Calculations with PBEsol in the unnamed code gave the density of states near the Fermi level and mean nearest-neighbour distance of 10 crystals of space group R3m, which are collected in this table. No calculation was needed for the mean atomic mass, which followed from the formula.

| crystal | DOS within 0.2 eV of the Fermi level (states/eV per atom) | mean nearest-neighbour distance (Å) | mean atomic mass (u) |
|---|---|---|---|
| B5As2PN2 | 0.057 | 1.758 | 26 |
| Ga3InBSb5 | 0.068 | 2.554 | 94 |
| AlGa4Sb4N | 0.140 | 2.432 | 81 |
| SiGeSn2 | 0.194 | 2.579 | 85 |
| ZrHfCN | 0.240 | 2.283 | 74 |
| Zr2Hf2CN3 | 0.286 | 2.260 | 74 |
| TiWBC | 0.371 | 2.173 | 64 |
| Ti2CN | 0.407 | 1.986 | 30 |
| TiWMoC2 | 0.678 | 2.103 | 70 |
| Fe2CoNi2 | 1.141 | 2.465 | 58 |

The mean nearest-neighbour distance tended to follow the mean atomic mass. Crystals whose mean atomic mass was higher generally showed a larger mean nearest-neighbour distance. One counterexample was Zr2Hf2CN3, whose mean atomic mass of 74 u was higher than that of Fe2CoNi2, at 58 u. Its mean nearest-neighbour distance, 2.260 Å, was nevertheless smaller than the 2.465 Å found for Fe2CoNi2.